## Table of point defects in crystals that contain antimony with maximum shift of a host atom, defect formation energy, density of states near the Fermi level and outward shift of the neighbours

What follows is a table of 7 point defects in crystals that contain antimony. The maximum shift of a host atom, defect formation energy, density of states near the Fermi level and outward shift of the neighbours in it were calculated at the PBE level with VASP 6.6.1.

| crystal | crystal structure | defect | max. shift of a host atom (Å) | defect formation energy (eV) | DOS within 0.4 eV of the Fermi level (states/eV per atom) | mean outward shift of neighbours (Å) |
|---|---|---|---|---|---|---|
| La2CuAgSb4 | P-4m2 | Sb vacancy (site 2 of 3), cell of 31 atoms | 0.057 | 1.2 | 0.28 | 0.0 |
| Sr2Pd4SbAs2P | P4mm | Sr vacancy (17-fold site), cell of 29 atoms | 0.097 | 3.2 | 0.51 | 0.0 |
| CaZn2Sb2 | P-3m1 | Ca vacancy, cell of 29 atoms | 0.103 | 2.8 | 0.21 | -0.1 |
| TaCoSb | half-Heusler | Co-on-Ta antisite, cell of 24 atoms | 0.144 | -1.1 | 0.79 | 0.1 |
| AlInSbAs | R3m | In-on-Sb antisite, cell of 28 atoms | 0.250 | 1.2 | 0.18 | -0.1 |
| AlBSbAs | R3m | Al-on-B antisite, cell of 28 atoms | 0.280 | -2.3 | 0.19 | 0.3 |
| Ga2SbAs | R3m | As-on-Ga antisite (next to 1 As and 3 Sb), cell of 28 atoms | 0.298 | 1.5 | 0.14 | 0.1 |

As a rough rule, crystals with a higher density of states near the Fermi level here tend to have a smaller maximum shift of a host atom, though not in every case. Compare the Co-on-Ta antisite in TaCoSb with the Sb vacancy in La2CuAgSb4. Although the Co-on-Ta antisite in TaCoSb has the higher density of states near the Fermi level, 0.79 states/eV per atom against 0.28 states/eV per atom, its maximum shift of a host atom of 0.144 Å is larger than that of the Sb vacancy in La2CuAgSb4, 0.057 Å. Averaged over the 4 crystals that contain arsenic, the maximum shift of a host atom comes to 0.231 Å, compared with 0.101 Å for the remaining ones. For clarity: the defects carry no charge, and the energies assume atoms are exchanged with the pure elements.